Here we compare 9 point defects in crystals that contain oxygen in terms of their maximum atomic spin moment and gap between filled and empty levels. The values were computed with LAK, using VASP. The geometries used here come from an earlier relaxation with LDA.

| crystal | crystal structure | defect | max. spin moment of an atom (μB) | gap between filled and empty levels (eV) |
|---|---|---|---|---|
| Ta2O5 | Cmmm | 25% Zr | 0.217 | 0.00 |
| Sr2MgWO6 | I4/m | Mg vacancy, cell of 39 atoms | 0.186 | 0.00 |
| Si3GeO8 | C2/m | Si vacancy (site 2 of 2), cell of 35 atoms | 0.409 | 0.00 |
| Ba3TiO5 | I4/mcm | Ba vacancy (10-fold site), cell of 35 atoms | 0.401 | 0.00 |
| FeH2SO5 | C2/c | O vacancy (3-fold site), cell of 35 atoms | 3.690 | 0.31 |
| TaAlSi2O8 | I-4m2 | Si vacancy (site 2 of 2), cell of 23 atoms | 0.923 | 1.11 |
| KLiMnO2 | C2/m | Fe-doped, cell of 30 atoms | 4.332 | 1.13 |
| CaHf2O5 | Cmcm | N-doped, cell of 32 atoms | 0.577 | 1.77 |
| MgSiO3 | C2/m | N-doped, cell of 30 atoms | 0.577 | 1.92 |

As a rule, crystals with a larger gap between filled and empty levels also tend to have a larger maximum atomic spin moment, though the tendency is not strict. One exception is N-doped CaHf2O5: its gap between filled and empty levels of 1.77 eV is larger than that of the O vacancy in FeH2SO5 (0.31 eV), but its maximum atomic spin moment, 0.577 μB, is smaller than the 3.690 μB of the O vacancy in FeH2SO5. The pair of N-doped MgSiO3 and Fe-doped KLiMnO2 also runs against the trend. The gap between filled and empty levels of N-doped MgSiO3 is larger, at 1.92 eV compared with 1.13 eV for Fe-doped KLiMnO2, but its maximum atomic spin moment of 0.577 μB is smaller than the 4.332 μB found for Fe-doped KLiMnO2. Compare the Si vacancy in TaAlSi2O8 and Fe-doped KLiMnO2: the gap between filled and empty levels is 1.11 eV and 1.13 eV, nearly identical, whereas the maximum atomic spin moment is 0.923 μB and 4.332 μB.